# Results for single layers: band gap and ionisation energy

Listed in the table are the band gap and ionisation energy of 6 single layers, computed with vdW-DF-C09 using the SIESTA code. Keep in mind that a different method, r2SCAN+D3(BJ), was used to relax the crystal structures before these calculations were done.

```
crystal      band gap (eV)  ionisation energy (eV)
SnH4N2F2               3.8                   6.138
Zr3Se2S4               0.9                   6.159
ZrHf2TiS8              0.7                   6.222
ZrHf4Se10              0.6                   5.715
GaIn5Te3Se3            1.5                   5.548
ScCl3                  3.8                   8.000
```

SnH4N2F2 and Zr3Se2S4 have nearly the same ionisation energy, 6.138 eV and 6.159 eV, but clearly different values of band gap: 3.8 eV and 0.9 eV. The ionisation energy and the band gap seem to vary independently in this set of crystals, with no clear pattern linking them. Averaged over the 3 crystals that contain zirconium, the band gap is 0.7 eV. For the remaining crystals the average is 3.0 eV.